Mean nearest-neighbour distance, density and effective hole mass for a set of crystals that contain phosphorus

This table gives mean nearest-neighbour distance, density and effective hole mass for 9 crystals that contain phosphorus. None of these values are measured. They come from PBEsol calculations carried out in CP2K 2026.2.

```
crystal            mean nearest-neighbour distance (Å)  density (g/cm³)  hole mass (mₑ)
Zn2PHS5 (P-1)                                     1.97             3.02           1.088
PtP2 (Pa-3)                                       2.26             9.17           0.229
GaP (R-3m)                                        2.30             4.10           0.205
GaP (zinc blende)                                 2.36             4.11           0.194
AlP (zinc blende)                                 2.38             2.32           0.338
Al4InP5 (R3m)                                     2.39             2.89           0.350
Al3GaSb2AsP (Pm)                                  2.48             4.04           0.198
Cs4GaPCl12 (R-3m)                                 2.53             3.29           2.649
K4CdP2 (R-3m)                                     2.91             2.21           2.117
```

The effective hole mass and the density tend to move in opposite directions here: a larger effective hole mass usually comes with a lower density. Compare Cs4GaPCl12 with AlP. Although Cs4GaPCl12 has the larger effective hole mass (2.649 mₑ versus 0.338 mₑ), its density of 3.29 g/cm³ is higher than the 2.32 g/cm³ of AlP. Of all the crystals listed, Cs4GaPCl12 has the largest effective hole mass, at 2.649 mₑ. The smallest value belongs to GaP (zinc blende), at 0.194 mₑ.